# Band gaps for crystals that contain indium

The band gaps below were calculated for 8 crystals that contain indium with LDA, using SIESTA. Structures were relaxed beforehand with PBEsol. Unlike the other columns, mean atomic mass is taken from the formula rather than calculated. Measured band gaps are usually larger than those from LDA.

```
crystal	band gap (eV)	mean atomic mass (u)
AlIn3Pt2 (Cmmm)	0.0	126.9
InSn3 (Cu3Au type)	0.0	117.7
In3Ni (P6_3/mmc)	0.0	100.8
AlGaIn3As2P3 (Pm)	0.2	68.4
Ti2InN (P6_3/mmc)	0.0	56.1
YSc2In2N5 (R-3m)	1.2	47.8
Sc3InN4 (R-3m)	0.6	38.2
Al3InN4 (P3m1)	1.4	31.5
```

Crystals with a larger band gap mostly have a lower mean atomic mass. Compare AlGaIn3As2P3 with Ti2InN. With 0.2 eV, AlGaIn3As2P3 has the larger band gap (against 0.0 eV), yet its mean atomic mass of 68.4 u is higher than the 56.1 u of Ti2InN.